For 19 point defects in crystals that contain silicon, the table gives maximum gap near the Fermi level and distance to the site's neighbours. The values come from PBEsol calculations that I run in VASP.

```
crystal    crystal structure                                              defect  max. gap near the Fermi level (eV)  mean distance to neighbours (Å)
SiCO4                   P2_1                          Al-doped, cell of 24 atoms                               5.844                            1.747
SiGeO4                  Cmmm      3.12% N, −1% biaxial strain in the (001) plane                               2.547                            1.847
Si3N4                  Fd-3m                                             3.12% C                               2.467                            1.891
Si3GeO8                 Cmmm                          Ga-doped, cell of 24 atoms                               3.603                            1.927
Si2GeN4                 Imma                                             6.25% C                               1.265                            1.938
Si4GeSnN8                 P1                          Ga-doped, cell of 28 atoms                               2.399                            1.970
SiC                 wurtzite  5.56% Al, −0.5% biaxial strain in the (0001) plane                               1.990                            1.974
SiGe3O8                 Pmmm                          Sb-doped, cell of 48 atoms                               1.645                            1.981
Si4SnC5                 P3m1                          Al-doped, cell of 40 atoms                               1.147                            2.000
HfSiGe2O8               Cmmm                                             12.5% N                               2.020                            2.011
Si2GeSnO8               Immm                          Sb-doped, cell of 48 atoms                               2.066                            2.012
Zn2SiO4                I-42d                          In-doped, cell of 28 atoms                               2.091                            2.037
HfSiO4                  Cmmm                          Sb-doped, cell of 24 atoms                               0.793                            2.101
Si3Ge3N8                Imm2                          Bi-doped, cell of 28 atoms                               0.679                            2.108
Mg2SiGeN4                 Pc                          Bi-doped, cell of 32 atoms                               1.477                            2.197
SiS2                       –                   Cl-doped, sheet, cell of 36 atoms                               1.460                            2.265
Si2Ge                     Cm                          Sn-doped, cell of 36 atoms                               0.416                            2.551
Si6Ge                     Cm                          Sb-doped, cell of 28 atoms                               0.344                            2.579
RuSi                   P2_13                           P-doped, cell of 32 atoms                               0.245                            2.708
```

As a rule, though not a strict one, a crystal with a larger maximum gap near the Fermi level has a smaller distance to the site's neighbours. In-doped Zn2SiO4 and Si2GeN4 with 6.25% C go against this: In-doped Zn2SiO4 has the larger maximum gap near the Fermi level (2.091 eV against 1.265 eV), yet its distance to the site's neighbours is larger, 2.037 Å against 1.938 Å.